Collected here are 14 crystals that contain arsenic together with their Young's modulus, elastic constant C12 and elastic constant C44, as calculated in VASP 6.6.1 with PBE+D3(BJ).

\begin{tabular}{lrrrr}
\hline
crystal & structure & Young's modulus (GPa) & C12 (GPa) & C44 (GPa) \\
\hline
GaAs & zinc blende & 105.1 & 48.0 & 54.4 \\
GaAs & wurtzite & 103.7 & 44.7 & 33.8 \\
AlAs & wurtzite & 99.0 & 51.4 & 31.3 \\
Al2SbAs & P-4m2 & 86.0 & 25.6 & 43.4 \\
ScAsTe2Se & R3m & 84.6 & 25.7 & 46.7 \\
Al2BiAs & P-4m2 & 75.2 & 22.3 & 36.7 \\
SbAsSe3 & R3m & 70.4 & 26.9 & 31.1 \\
InBAsN & P-6m2 & 66.2 & 148.3 & 1.4 \\
BiAsTe2S & R3m & 65.8 & 22.1 & 31.0 \\
As2Te2ICl & P3m1 & 44.1 & 21.8 & 13.9 \\
ZnCdAsI & P3m1 & 31.7 & 32.2 & 4.5 \\
Mg2AsBr & R3m & 28.0 & 38.2 & 8.4 \\
AsI3 & R-3 & 23.5 & 8.6 & 6.7 \\
SbAsI3Cl3 & P3 & 12.2 & 1.2 & 3.3 \\
\hline
\end{tabular}

Among these crystals, InBAsN has the lowest elastic constant C44, 1.4 GPa, and GaAs (zinc blende) the highest, 54.4 GPa. Crystals with a higher elastic constant C44 tend to have a higher Young's modulus as well. Not every pair fits, however. Compared with InBAsN, Mg2AsBr has the higher elastic constant C44, 8.4 GPa against 1.4 GPa, and still its Young's modulus of 28.0 GPa is lower than the 66.2 GPa of InBAsN.

These results say nothing about whether every crystal listed can be synthesised, and some are known only as computed structures.